Calculated density of states near the Fermi level and Fermi velocity of crystals of three elements

This step of the workflow collects the density of states near the Fermi level and Fermi velocity of 16 crystals of three elements, each calculated with PBEsol using FLEUR. The crystal structures used here were relaxed beforehand with PBE.

```
crystal     structure  DOS within 0.2 eV of the Fermi level (states/eV per atom)  mean Fermi velocity (×10⁵ m/s)
LiGa2Ru       Heusler                                                       0.43                           7.025
Cu2AsF          P-4m2                                                       0.28                           5.871
CuAuSn2         P-3m1                                                       0.34                          10.986
Li2PtSb         F-43m                                                       0.31                           8.078
CoIrRu2        I4/mmm                                                       1.25                           4.128
Zn2CuAu       Heusler                                                       0.25                          13.530
LiAl2Co       Heusler                                                       0.55                           5.203
Mn2NF            R-3m                                                       0.54                           2.684
NbRuN2         P4/mmm                                                       0.55                           3.940
Fe2CoNi        P4/mmm                                                       1.23                           2.397
HfTiGe2          Cmmm                                                       0.51                           3.648
CaZrP2           R-3m                                                       0.16                           5.780
TiVC             P3m1                                                       1.15                           2.093
TiNbC2         P4/mmm                                                       0.32                           6.219
CoNiRu2          P3m1                                                       1.23                           2.998
PtMoSi   half-Heusler                                                       1.31                           2.405
```

Across most of the table, the crystals with a higher density of states near the Fermi level are the ones with a lower Fermi velocity. One exception is CuAuSn2 compared with CaZrP2: its density of states near the Fermi level is higher, 0.34 states/eV per atom against 0.16 states/eV per atom, but its Fermi velocity of 10.986 ×10⁵ m/s is higher than the 5.780 ×10⁵ m/s of CaZrP2. Taken together, the 4 crystals in the table that contain cobalt have a mean density of states near the Fermi level of 1.06 states/eV per atom. For the other crystals, the mean is 0.51 states/eV per atom.